**Calculated density of states near the Fermi level and distance to the site's neighbours for niobium-doped crystals**

For 11 niobium-doped crystals we calculated the density of states near the Fermi level and distance to the site's neighbours with PBE, using the unnamed code, and the results are collected in the table below.

| crystal | crystal structure | defect | DOS within 0.4 eV of the Fermi level (states/eV per atom) | mean distance to neighbours (Å) |
|---|---|---|---|---|
| WSiC2 | P6_3mc | Nb-doped, cell of 32 atoms | 0.39 | 2.13 |
| Al5Mo | R-3c | Nb-doped, cell of 48 atoms | 0.24 | 2.82 |
| TaAlRu2 | P4/mmm | Nb-doped, cell of 32 atoms | 0.26 | 2.70 |
| HfSi | Pnma | Nb-doped, cell of 32 atoms | 0.30 | 2.73 |
| WMoN2 | Pmm2 | Nb-doped, cell of 32 atoms | 0.53 | 2.21 |
| ZrTi3Si4 | Pm | Nb-doped, cell of 32 atoms | 0.41 | 2.66 |
| NiMoP2 | P6_3/mmc | Nb-doped, cell of 32 atoms | 0.33 | 2.58 |
| Ta2VB6 | R-3m | Nb-doped, cell of 36 atoms | 0.38 | 2.44 |
| TiSi | Cmmm | Nb-doped, cell of 32 atoms | 0.64 | 2.79 |
| In | hcp | Nb-doped, cell of 36 atoms | 0.56 | 3.22 |
| Zr2Hf3N5 | R-3m | Nb-doped, cell of 30 atoms | 0.33 | 2.31 |

Across this set, knowing the distance to the site's neighbours of a crystal says little about its density of states near the Fermi level.